Crystals that contain oxygen: transverse speed of sound, Poisson's ratio, longitudinal speed of sound and mean nearest-neighbour distance

The table lists the transverse speed of sound, Poisson's ratio, longitudinal speed of sound and mean nearest-neighbour distance of 6 crystals that contain oxygen. All values were calculated with r2SCAN in VASP.

| crystal | structure | transverse speed of sound (km/s) | Poisson's ratio | longitudinal speed of sound (km/s) | mean nearest-neighbour distance (Å) |
|---|---|---|---|---|---|
| Mg3CdO4 | Pm-3m | 4.4 | 0.2502 | 7.7 | 2.20 |
| NiO | rock salt | 3.8 | 0.3009 | 7.2 | 2.09 |
| PbTiO3 | cubic perovskite | 3.6 | 0.2708 | 6.4 | 2.13 |
| IrO2 | I4_1/amd | 2.8 | 0.3334 | 5.6 | 1.99 |
| Ca6SnPbO2 | Fm-3m | 3.4 | 0.1685 | 5.4 | 2.62 |
| BaSrAgSbO6 | I-4 | 2.6 | 0.3325 | 5.3 | 2.14 |

The mean nearest-neighbour distance is largest for Ca6SnPbO2 and smallest for IrO2. The values are 2.62 Å and 1.99 Å. Sorting by mean nearest-neighbour distance roughly reverses the order by Poisson's ratio. Crystals with a larger mean nearest-neighbour distance mostly have a lower Poisson's ratio. BaSrAgSbO6 is an exception. Its mean nearest-neighbour distance is larger than that of NiO (2.14 Å against 2.09 Å). Yet its Poisson's ratio is higher: 0.3325 against 0.3009.